# Crystals of space group C2/c: lattice parameter c and density

Calculations with PBE+D3(BJ) in GPAW 26.7.0 supplied the lattice parameter c and density for the 10 crystals of space group C2/c listed here. Mean atomic masses follow from the chemical formulas and are therefore not computed quantities.

<table>
<tr><th>crystal</th><th>c (Å)</th><th>mean atomic mass (u)</th><th>density (g/cm³)</th></tr>
<tr><td>ZnWO4</td><td>4.79</td><td>52</td><td>6.989</td></tr>
<tr><td>Nb2O5</td><td>5.58</td><td>38</td><td>5.240</td></tr>
<tr><td>TiCl4</td><td>5.93</td><td>38</td><td>2.579</td></tr>
<tr><td>HfCl4</td><td>6.22</td><td>64</td><td>3.929</td></tr>
<tr><td>SnCl4</td><td>6.22</td><td>52</td><td>3.210</td></tr>
<tr><td>ZrCl4</td><td>6.23</td><td>47</td><td>2.863</td></tr>
<tr><td>TaPtSe4</td><td>6.27</td><td>115</td><td>8.977</td></tr>
<tr><td>TiIrBr6</td><td>6.33</td><td>90</td><td>5.644</td></tr>
<tr><td>PdBr2</td><td>6.57</td><td>89</td><td>5.500</td></tr>
<tr><td>PtSnSe4</td><td>6.60</td><td>105</td><td>7.676</td></tr>
</table>

The largest lattice parameter c in the table belongs to PtSnSe4 (6.60 Å), the smallest to ZnWO4 (4.79 Å). Crystals with a larger lattice parameter c tend, on the whole, to have a higher mean atomic mass as well. The tendency does not hold everywhere. For TiCl4, the lattice parameter c is 5.93 Å, above the 4.79 Å of ZnWO4, but the mean atomic mass of TiCl4, 38 u, is lower than that of ZnWO4, 52 u. The sequence TiCl4 5.93 Å, ZrCl4 6.23 Å, HfCl4 6.22 Å exchanges one element for the next one down its group, but the lattice parameter c changes direction along the way. A close match in lattice parameter c does not guarantee a close match in mean atomic mass. ZrCl4 and TaPtSe4 lie at 6.23 Å and 6.27 Å in the one, yet at 47 u and 115 u in the other.